# Change in volume per atom, density of states near the Fermi level and distance to the site's neighbours for a set of point defects in crystals that contain aluminium

The table below lists 16 point defects in crystals that contain aluminium with their change in volume per atom, density of states near the Fermi level and distance to the site's neighbours, all calculated with r2SCAN in VASP.

| crystal | crystal structure | defect | change in volume (%) | DOS within 0.4 eV of the Fermi level (states/eV per atom) | mean distance to neighbours (Å) |
|---|---|---|---|---|---|
| HfTaAlC | P-3m1 | O-doped, cell of 32 atoms | -0.310 | 0.33 | 2.25 |
| BaAl9Fe2 | P6/mmm | Mn-doped, cell of 24 atoms | 1.681 | 0.40 | 2.51 |
| Al2Cu | I4/mcm | Pd-doped, cell of 24 atoms | 1.402 | 0.34 | 2.57 |
| Hf3Al2WC2 | P3m1 | 25% Si | 4.439 | 0.38 | 2.60 |
| Al2CuRu | P4/mmm | Cd-doped, cell of 32 atoms | 1.626 | 0.36 | 2.66 |
| Al2CuRh | Pmm2 | Ag-doped, cell of 24 atoms | 1.928 | 0.30 | 2.66 |
| MnAl12 | Im-3 | Ni-doped, cell of 26 atoms | -1.810 | 0.37 | 2.68 |
| Ti3Al2Cu2 | I4mm | 10% Pt | 0.650 | 0.64 | 2.73 |
| Al13Os4 | C2/m | 7.69% Ga | 0.070 | 0.23 | 2.74 |
| V2AlC | P6_3/mmc | 25% Zn | 0.140 | 0.55 | 2.81 |
| HfAl3 | I4/mmm | 12.5% Nb | -0.898 | 0.27 | 2.85 |
| TiAl3 | C2/m | Hf-doped, cell of 24 atoms | 1.534 | 0.53 | 2.88 |
| Nb2AlC | R-3m | 25% Ga | -0.336 | 0.50 | 3.01 |
| Ti5Al2C3 | R-3m | 16.7% Pb | 1.443 | 0.32 | 3.01 |
| Nb2AlMo2C3 | P6_3/mmc | 25% Cd | 1.053 | 0.42 | 3.08 |
| NaAlSi | P4/nmm | 6.25% Mg | -0.943 | 0.12 | 3.27 |

The highest density of states near the Fermi level in the table belongs to Ti3Al2Cu2 with 10% Pt (0.64 states/eV per atom), and the lowest to NaAlSi with 6.25% Mg (0.12 states/eV per atom). In this table there is no clear relation between the density of states near the Fermi level and the change in volume per atom. Among the 3 crystals that contain titanium, the mean density of states near the Fermi level comes to 0.50 states/eV per atom. The other crystals reach a mean of 0.35 states/eV per atom.